Here are 11 point defects in crystals that contain silicon with their change in volume per atom and substitution energy. Every value was computed with PET-MAD-S 1.6, and the runs were done in UPET.

| crystal | crystal structure | defect | change in volume (%) | substitution energy (eV) |
|---|---|---|---|---|
| Si2Ge | P-3m1 | C-doped, cell of 24 atoms | -5.5 | 1.760 |
| Si2GeSn | P3m1 | C-doped, cell of 32 atoms | -3.7 | 1.392 |
| TaSiC2 | P3m1 | P-doped, cell of 32 atoms | 1.9 | 1.382 |
| ZnBeSi2As4 | I-4 | Hg-doped, cell of 32 atoms | 1.5 | 1.184 |
| Si2PbC3 | P3m1 | Ga-doped, cell of 36 atoms | 1.1 | 1.172 |
| NiSi | P2_13 | In-doped, cell of 32 atoms | 2.8 | 0.622 |
| SiGe3 | Cm | In-doped, cell of 36 atoms | 1.3 | 0.468 |
| NiPt5SiGe3 | Amm2 | As-doped, cell of 30 atoms | 0.2 | 0.435 |
| Li2Si | R-3m | Cd-doped, cell of 24 atoms | 0.3 | 0.419 |
| BaSi2 | P4_332 | Sr-doped, cell of 24 atoms | -1.0 | 0.087 |
| CaSi | Cmcm | Ga-doped, cell of 32 atoms | 0.7 | 0.076 |

We see no clear connection between the substitution energy and the change in volume per atom across these crystals. Each defect is neutral, and any atom added or removed is exchanged with its pure element.